Table of densities of states near the Fermi level for crystals of four elements

The table below lists the densities of states near the Fermi level of 10 crystals of four elements, as calculated with r2SCAN in VASP 6.6.1. Prior to these calculations, PBE had been used to relax the crystal structures. Unlike the other columns, the mean atomic mass was taken from the formula rather than calculated.

```
crystal,structure,mean atomic mass (u),DOS within 0.2 eV of the Fermi level (states/eV per atom)
Ba2Sn2Te3Se3,P-6m2,113,0.37
PtIrRu2Si4,Pm,88,0.22
HfNiSi2Ge2,F222,73,0.54
AuHg2PtGe2,R-3m,156,0.41
Ti2V2NiSi3,Pm,43,0.68
TiTaWC3,I4mm,75,0.30
Zr2V3C2N3,I4mm,40,0.67
Ba2Hf2Te3Se3,P-6m2,125,0.18
ZrTi2MoN4,R3m,42,0.45
Ti4WCN4,Imm2,44,0.44
```

No crystal in the table exceeded Ti2V2NiSi3 in density of states near the Fermi level (0.68 states/eV per atom), and none fell below Ba2Hf2Te3Se3 (0.18 states/eV per atom). On the whole, where the mean atomic mass was higher, the density of states near the Fermi level was lower. Compared with PtIrRu2Si4, AuHg2PtGe2 had a higher mean atomic mass, 156 u against 88 u, and yet a higher density of states near the Fermi level, 0.41 states/eV per atom against 0.22 states/eV per atom, contrary to the tendency.